Computed gap between filled and empty levels, maximum atomic spin moment, change in volume per atom and distance to the site's neighbours for point defects in crystals that contain manganese

Using PBE in the unnamed code, we calculated the gap between filled and empty levels, maximum atomic spin moment, change in volume per atom and distance to the site's neighbours of 12 point defects in crystals that contain manganese, and the results are collected in the table below.

| crystal | crystal structure | defect | gap between filled and empty levels (eV) | max. spin moment of an atom (μB) | change in volume (%) | mean distance to neighbours (Å) |
|---|---|---|---|---|---|---|
| Na4Li2MnCl8 | I4/mmm | Br-doped, cell of 30 atoms | 2.47 | 4.37 | 1.5 | 2.849 |
| MgMnTe2 | P-4m2 | Ca-doped, cell of 32 atoms | 1.74 | 4.16 | 1.6 | 3.029 |
| MnS | R-3m | Cd-doped, cell of 28 atoms | 0.78 | 4.12 | 2.0 | 2.675 |
| Cs2MnTe2 | C2/c | K-doped, cell of 30 atoms | 1.84 | 4.11 | -1.2 | 3.961 |
| MnSnO3 | R-3 | Cr-doped, cell of 40 atoms | 0.00 | 4.05 | -2.4 | 2.005 |
| MnZn4Se5 | R3m | 6.67% Br | 0.16 | 4.05 | -0.3 | 2.731 |
| TiMn2SnO6 | R3 | Sc-doped, cell of 40 atoms | 0.00 | 4.03 | 0.0 | 2.138 |
| V2Mn2O7 | C2/m | Cu-doped, cell of 33 atoms | 0.00 | 3.68 | 3.9 | 2.313 |
| Ba2MnO3 | C2/c | Cr-doped, cell of 24 atoms | 0.40 | 3.67 | -0.9 | 2.013 |
| MnAlO3 | P-1 | Zn-doped, cell of 30 atoms | 0.19 | 3.12 | -1.1 | 2.084 |
| NaMnO2 | P2/c | Zn-doped, cell of 32 atoms | 0.22 | 3.07 | -0.2 | 2.022 |
| Li2MgMn3O8 | R-3m | Fe-doped, cell of 28 atoms | 0.00 | 2.46 | -0.5 | 1.911 |

The gap between filled and empty levels and the distance to the site's neighbours move together for most of these crystals, a larger gap between filled and empty levels generally coming with a larger distance to the site's neighbours. The trend is not without exceptions. The gap between filled and empty levels of Cr-doped Ba2MnO3 is larger than that of Cu-doped V2Mn2O7, 0.40 eV compared with 0.00 eV, but the distance to the site's neighbours of Cr-doped Ba2MnO3 is smaller: 2.013 Å against 2.313 Å.